# Crystals of space group P-6m2 that contain bromine and their calculated formation energy, density, band gap and lattice parameter a

The table below lists the formation energy, density, band gap and lattice parameter a of 8 crystals of space group P-6m2 that contain bromine. All values were calculated with PBE in the unnamed code.

\begin{tabular}{lrrrr}
\hline
crystal & formation energy (eV/atom) & density (g/cm³) & band gap (eV) & a (Å) \\
\hline
Ca2BrCl3 & -2.21 & 2.1 & 4.0 & 4.79 \\
CsBa2AsBr2 & -1.65 & 4.2 & 1.1 & 4.72 \\
Mg2BrCl3 & -1.62 & 2.4 & 2.8 & 4.39 \\
Cd2BrCl3 & -0.93 & 3.6 & 1.0 & 4.61 \\
Zn2BrCl3 & -0.87 & 3.4 & 0.8 & 4.30 \\
Sc2Ni2Br3N3 & -0.32 & 4.8 & 0.0 & 3.67 \\
Ni2PBr & -0.19 & 6.1 & 0.0 & 3.39 \\
Ni2BrN & 0.55 & 6.9 & 0.0 & 3.08 \\
\hline
\end{tabular}

The 3 crystals that contain nickel have a mean band gap of 0.0 eV, the others one of 1.9 eV. The band gap and the formation energy move mostly in opposite directions: a larger band gap usually goes with a lower formation energy. Mg2BrCl3 and CsBa2AsBr2 go against this tendency: Mg2BrCl3 has the larger band gap (2.8 eV against 1.1 eV), yet its formation energy is higher, -1.62 eV/atom against -1.65 eV/atom.

Measured band gaps are usually larger than those calculated with PBE.